Elastic constant C13 and volume per atom across crystals of space group P3m1

Below, 6 crystals of space group P3m1 are compared by their elastic constant C13 and volume per atom. Every entry is a calculated result, obtained with PBEsol in VASP 6.6.1.

| crystal | C13 (GPa) | volume per atom (Å³) |
|---|---|---|
| NbMoN | 219.45 | 12.8 |
| MgSiN2 | 71.64 | 10.9 |
| LuCuS2 | 54.17 | 18.8 |
| Zn2BeS3 | 48.38 | 17.6 |
| AlIn2SbP2 | 35.06 | 26.4 |
| Mg4ZnHgAs4 | 34.22 | 20.6 |

The table shows a tendency for the elastic constant C13 to decrease as the volume per atom increases. The tendency does not hold for NbMoN and MgSiN2: NbMoN has the larger volume per atom, 12.8 Å³ against 10.9 Å³, but a higher elastic constant C13, 219.45 GPa against 71.64 GPa. The volume per atom ranges from 10.9 Å³ for MgSiN2 to 26.4 Å³ for AlIn2SbP2.